Survey of longitudinal speed of sound, Poisson's ratio and minimum optical phonon frequency across crystals of two elements

The 9 crystals of two elements considered here were each calculated with MEAM, using LAMMPS 22 Jul 2025, and their longitudinal speed of sound, Poisson's ratio and minimum optical phonon frequency are collected in the table.

| crystal | longitudinal speed of sound (km/s) | Poisson's ratio | min. optical phonon at Γ (cm⁻¹) |
|---|---|---|---|
| Cu4Pt (R-3m) | 4.492 | 0.360 | 51.8 |
| NiPd (P-3m1) | 5.114 | 0.344 | 67.5 |
| Fe5Co2 (C2/m) | 6.073 | 0.314 | 98.5 |
| Co2Ni5 (Immm) | 5.965 | 0.302 | 100.2 |
| Co5Pd3 (C2/m) | 6.399 | 0.329 | 112.0 |
| MnCo3 (Pmmm) | 5.749 | 0.328 | 131.7 |
| Co2Ni (CdI2 type) | 6.053 | 0.313 | 138.8 |
| Co2Cu (I4/mmm) | 5.643 | 0.318 | 160.1 |
| CoNi (P4/mmm) | 6.157 | 0.298 | 230.7 |

Crystals with a higher minimum optical phonon frequency tend to have a lower Poisson's ratio, although the trend is not without exceptions. One departure from the trend concerns Co2Cu and Co2Ni5. With 160.1 cm⁻¹ against 100.2 cm⁻¹, Co2Cu has the higher minimum optical phonon frequency, but its Poisson's ratio (0.318) is higher than that of Co2Ni5 (0.302). CoNi shows the highest minimum optical phonon frequency in the set, 230.7 cm⁻¹, while the lowest minimum optical phonon frequency, 51.8 cm⁻¹, is found for Cu4Pt.